# Point defects in crystals that contain germanium: change in volume per atom and distance to the site's neighbours

This table holds change in volume per atom and distance to the site's neighbours for 12 point defects in crystals that contain germanium. The calculations used PET-OMat-S as implemented in UPET 0.3.1.

| crystal | crystal structure | defect | change in volume (%) | mean distance to neighbours (Å) |
|---|---|---|---|---|
| ZrHfGe2S2 | P4mm | P-doped, cell of 24 atoms | 0.166 | 2.691 |
| ScFeGe | P-62m | Mo-doped, cell of 27 atoms | 1.552 | 2.626 |
| Si5GeSn2 | P-42m | In-doped, cell of 32 atoms | 1.501 | 2.605 |
| LaIrGe3 | I4mm | 16.7% Si | -1.737 | 2.555 |
| SiGe7 | Amm2 | Al-doped, cell of 32 atoms | 0.074 | 2.493 |
| Ge | diamond | 3.12% Li | 0.197 | 2.472 |
| SiGe3 | P3m1 | Ga-doped, cell of 32 atoms | 0.197 | 2.432 |
| LaNi2Ge2 | I4/mmm | Fe-doped, cell of 25 atoms | 0.331 | 2.398 |
| Si2Ge3Sn2C | Pm | 25% Sb | 0.849 | 2.353 |
| Si11Ge3 | Imm2 | 4.55% B | -2.987 | 2.093 |
| Si9GeC4 | Cm | P-doped, cell of 28 atoms | -0.362 | 1.870 |
| Ge2N2O | Cmc2_1 | 16.7% H | 1.403 | 1.749 |

In distance to the site's neighbours, Ge2N2O with 16.7% H sits at the bottom with 1.749 Å. P-doped ZrHfGe2S2 sits at the top with 2.691 Å. We see no clear link between the distance to the site's neighbours and the change in volume per atom here.